Computed effective electron mass, density and minimum direct gap for crystals of three elements

Listed below are the effective electron mass, density and minimum direct gap of 11 crystals of three elements, as calculated with PBE+D3(BJ) in VASP.

| crystal | electron mass (mₑ) | density (g/cm³) | minimum direct gap (eV) |
|---|---|---|---|
| CsSnBr3 (cubic perovskite) | 0.1 | 4.2 | 0.473 |
| GaIn3S4 (Pm) | 0.2 | 4.5 | 0.830 |
| In2Cd2O5 (P-3m1) | 0.2 | 7.3 | 0.620 |
| MgSnO3 (P4mm) | 0.2 | 4.6 | 1.341 |
| Sn3Se5S (P3m1) | 0.3 | 5.8 | 0.789 |
| ZnSn5O6 (Cm) | 0.3 | 6.0 | 1.258 |
| ZnSn5O6 (P4mm) | 0.4 | 6.0 | 1.188 |
| AlBP2 (P-4m2) | 0.4 | 2.7 | 0.702 |
| SrH4O3 (Pmc2_1) | 0.5 | 3.1 | 4.485 |
| MgPbO2 (P4mm) | 0.6 | 6.5 | 2.367 |
| Mo2TeS3 (P3m1) | 0.6 | 6.1 | 0.981 |

The highest density in the table is found for In2Cd2O5 (7.3 g/cm³), and the lowest density for AlBP2 (2.7 g/cm³). Within this set, the density cannot be inferred from the effective electron mass, as no clear trend connects the two.